Density of states near the Fermi level, formation energy and mean nearest-neighbour distance across crystals of space group C2/m that contain tantalum

The table holds calculated density of states near the Fermi level, formation energy and mean nearest-neighbour distance for 8 crystals of space group C2/m that contain tantalum. All runs used rev-vdW-DF2 in CP2K 2026.2.

```
crystal    DOS within 0.2 eV of the Fermi level (states/eV per atom)  formation energy (eV/atom)  mean nearest-neighbour distance (Å)
Ta2Mo3                                                           0.6                     -0.1141                                2.721
Hf2Ta3                                                           1.4                      0.1075                                2.855
TaPtSe2S2                                                        0.5                     -0.6075                                2.491
Ta2SnS6                                                          0.3                     -0.9776                                2.517
TaPtSe4                                                          0.5                     -0.4795                                2.577
Ta2PbS6                                                          0.3                     -0.9834                                2.532
TaPtS4                                                           0.5                     -0.8036                                2.439
Ta2PdS6                                                          0.1                     -1.0685                                2.413
```

Crystals with a higher formation energy mostly have a larger mean nearest-neighbour distance as well, though not in every case. I note an exception in TaPtSe2S2 and Ta2PbS6. The formation energy is -0.6075 eV/atom for TaPtSe2S2 and -0.9834 eV/atom for Ta2PbS6, and the mean nearest-neighbour distance is 2.491 Å and 2.532 Å, so the mean nearest-neighbour distance of TaPtSe2S2 is smaller. The mean nearest-neighbour distance is largest for Hf2Ta3 and smallest for Ta2PdS6, at 2.855 Å and 2.413 Å respectively.